We take 10 crystals that contain chlorine and compare their band gaps, calculated with PBE using FLEUR. We used structures already relaxed with PBEsol and did not relax them again. No calculation is needed for the mean atomic mass, since the formula fixes it.

| crystal | mean atomic mass (u) | band gap (eV) |
|---|---|---|
| K2SnCl6 (Fm-3m) | 46 | 2.4 |
| Ru2NClF2 (Pmmm) | 48 | 0.0 |
| CuCl (P4/nmm) | 49 | 1.1 |
| AgCl (Cmcm) | 72 | 0.5 |
| KLaAsCl (R3m) | 72 | 1.8 |
| InAgCl2 (R-3m) | 73 | 1.6 |
| La2CCl (R-3m) | 81 | 0.0 |
| Ag2Bi2TeSCl4 (Amm2) | 94 | 1.4 |
| CsPbBrCl2 (Pmn2_1) | 98 | 3.1 |
| AgBiTeCl2 (Cmcm) | 103 | 1.8 |

In this table, mean atomic mass and band gap show no clear relation.